The band gaps of 10 crystals of space group P4/mmm that contain oxygen are shown below. They were computed with Quantum ESPRESSO 7.5 at the PBE level. The geometries come from an earlier relaxation with PBEsol. The mean atomic mass was not computed in the calculations. It is derived from the formula.

```
crystal     mean atomic mass (u)  band gap (eV)
Sr2CaTa3O9                 60.14            0.0
Sr2RuBiO6                  58.13            0.0
Sr2AlBiO6                  50.72            0.0
BaSc2ZrO6                  41.45            1.4
Ca4AsPO                    40.32            1.2
Sc2ZrPbO6                  48.43            1.0
CsZr2BiO6                  62.03            2.1
La2AlFeO6                  45.66            0.0
HfNbPb2O6                  78.18            0.0
BaTi2PbO6                  53.63            1.9
```

The mean atomic mass does not follow the band gap in any clear way here. The 3 crystals that contain strontium have a mean band gap of 0.0 eV. The others have a mean of 1.1 eV.